### Crystals that contain molybdenum: formation energy, density and volume per atom

This table holds calculated formation energy, density and volume per atom for 12 crystals that contain molybdenum. The method was rev-vdW-DF2, run in VASP. Mean atomic mass comes from the chemical formula alone. No calculation was needed for it.

| crystal | structure | formation energy (eV/atom) | density (g/cm³) | mean atomic mass (u) | volume per atom (Å³) |
|---|---|---|---|---|---|
| W2MoSi6 | C222 | −0.313 | 8.6 | 70.24 | 13.54 |
| GaMo2C | P6_3/mmc | −0.169 | 8.6 | 68.41 | 13.24 |
| TaMo3Te7Se | P3m1 | −0.302 | 8.0 | 120.08 | 25.04 |
| VWMo2Te8 | P3m1 | −0.215 | 7.9 | 120.62 | 25.32 |
| TaWMo2Se8 | P3m1 | −0.672 | 7.9 | 99.04 | 20.90 |
| WMoSb2Cl2 | P-6m2 | 0.005 | 7.8 | 99.04 | 21.13 |
| W3MoSe3S5 | P3m1 | −0.827 | 7.6 | 87.06 | 18.90 |
| Ti2GaMo | P4/mmm | −0.397 | 6.9 | 65.35 | 15.62 |
| MoSnTe2Se2 | P-6m2 | −0.163 | 6.9 | 104.63 | 25.14 |
| TiMo3Se8 | Imm2 | −0.735 | 6.5 | 80.62 | 20.73 |
| ZrMo3S8 | Imm2 | −1.080 | 4.7 | 52.96 | 18.71 |
| MoBr2O2 | Cc | −1.535 | 4.2 | 57.55 | 22.52 |

The volume per atom ranges from 13.24 Å³ for GaMo2C to 25.32 Å³ for VWMo2Te8. Here mean atomic mass and volume per atom mostly rise together. A higher mean atomic mass usually comes with a larger volume per atom. W3MoSe3S5 and MoBr2O2 break the pattern. With 87.06 u against 57.55 u, W3MoSe3S5 has the higher mean atomic mass. Its volume per atom of 18.90 Å³ is smaller than the 22.52 Å³ of MoBr2O2. The mean volume per atom is 25.17 Å³ for the 3 crystals that contain tellurium, and 18.37 Å³ for the rest.